# Crystals that contain hafnium: mean nearest-neighbour distance and density

Below are the mean nearest-neighbour distance and density of 9 crystals that contain hafnium. All values were calculated at the PBE level with CP2K.

<table>
<tr><th>crystal</th><th>mean nearest-neighbour distance (Å)</th><th>density (g/cm³)</th></tr>
<tr><td>Hf3CoPd2Ge3 (Amm2)</td><td>2.57</td><td>11.41</td></tr>
<tr><td>Hf2Ti2WC5 (R3m)</td><td>2.21</td><td>10.42</td></tr>
<tr><td>Ba2HfTaO6 (P4/mmm)</td><td>2.24</td><td>8.45</td></tr>
<tr><td>HfGeO4 (Pc)</td><td>1.89</td><td>8.15</td></tr>
<tr><td>Hf2N2O (I4/mmm)</td><td>2.01</td><td>7.77</td></tr>
<tr><td>HfAl2 (P6_3/mmc)</td><td>2.75</td><td>7.45</td></tr>
<tr><td>HfSiSe4 (P-4m2)</td><td>2.56</td><td>6.19</td></tr>
<tr><td>Sr3HfTiSnO9 (Amm2)</td><td>2.15</td><td>6.15</td></tr>
<tr><td>Zr3HfSe8 (C222)</td><td>2.67</td><td>5.53</td></tr>
</table>

HfGeO4 shows the smallest mean nearest-neighbour distance (1.89 Å), and HfAl2 the largest (2.75 Å). The mean nearest-neighbour distance does not follow the density in any recognisable pattern here.